**Calculated transverse speed of sound and bulk modulus for crystals of four elements**

For 10 crystals of four elements, the table gives transverse speed of sound and bulk modulus. Everything in it was computed with PET-MAD-S 1.6 in UPET.

| crystal | structure | transverse speed of sound (km/s) | bulk modulus (GPa) |
|---|---|---|---|
| AlAgMo2O8 | P2/c | 2.7 | 111.66 |
| HfTiV4H8 | I-4 | 2.7 | 153.36 |
| Al4SbAs2P | P3m1 | 3.2 | 65.75 |
| Mg2VBO6 | R3 | 4.6 | 135.07 |
| TiCrRu2O8 | P2/m | 4.5 | 243.83 |
| Cd5PbTeSe5 | Cm | 1.1 | 33.30 |
| LuTa2AlSe8 | Cm | 1.9 | 54.50 |
| ZrHfIn2N4 | Imma | 3.6 | 197.34 |
| Li4AgAuSb2 | P-4m2 | 1.8 | 51.56 |
| CsReN2F2 | C2/c | 1.5 | 29.36 |

The bulk modulus ranges from 29.36 GPa for CsReN2F2 up to 243.83 GPa for TiCrRu2O8. As a rule, a higher transverse speed of sound goes along with a higher bulk modulus in this table, though it doesn't hold for every pair. One exception is Mg2VBO6 compared with ZrHfIn2N4: the transverse speed of sound of Mg2VBO6 is higher (4.6 km/s against 3.6 km/s), but its bulk modulus is lower, at 135.07 GPa against 197.34 GPa. The 3 crystals that contain oxygen have a mean bulk modulus of 163.52 GPa. The rest come to 83.60 GPa.

Keep in mind that calculations like these don't tell you whether all of these crystals can actually be made. Some of them exist only on paper.